## Substitution energy and change in volume per atom computed for a set of point defects in crystals that contain lutetium

The values of substitution energy and change in volume per atom shown here for 13 point defects in crystals that contain lutetium were obtained from calculations with PET-OMat-S, run in UPET 0.3.1.

```
crystal    crystal structure                                                                defect  substitution energy (eV)  change in volume (%)
LuAl3               P6_3/mmc                                            Cd-doped, cell of 24 atoms                       0.4                  1.31
LuNiSb          half-Heusler                                            Zr-doped, cell of 24 atoms                       0.5                 -0.71
Lu2O3                  P-3m1  Pb-doped, −1.5% biaxial strain in the (0001) plane, cell of 30 atoms                       7.5                  1.78
LuSc2F9                 Cmmm                                            Al-doped, cell of 24 atoms                       2.1                 -4.75
LuGa5Co               P4/mmm                                            Sn-doped, cell of 28 atoms                       0.6                  1.77
LuSc3N4                 R-3m                                            Cd-doped, cell of 32 atoms                       6.0                  1.12
LuInAu2              Heusler                                            Zn-doped, cell of 32 atoms                       0.9                 -0.08
Lu4P2S3                P-6m2                                            Ge-doped, cell of 27 atoms                       1.1                  1.19
LuFe2            cubic Laves                                            Zn-doped, cell of 24 atoms                       0.0                  1.42
LuRu2Si2              I4/mmm                                            In-doped, cell of 25 atoms                       2.7                  2.95
LuAl3O6                   R3                                            Ge-doped, cell of 40 atoms                       5.1                  0.75
LuMnCoSi2              I-4m2                                            Ti-doped, cell of 25 atoms                       1.2                 -1.80
LuAl7Au3                R-3c                                            Cd-doped, cell of 44 atoms                       2.1                  0.88
```

Within this set, there is no evident tendency linking change in volume per atom with substitution energy. Although the change in volume per atom of Pb-doped Lu2O3 (1.78 %) is close to that of Sn-doped LuGa5Co (1.77 %), the two differ noticeably in substitution energy, with 7.5 eV against 0.6 eV. Among these crystals, Pb-doped Lu2O3 has the highest substitution energy, 7.5 eV, and Zn-doped LuFe2 has the lowest, 0.0 eV. Only neutral defects are considered, and their energies are defined for exchange of atoms with the pure elements.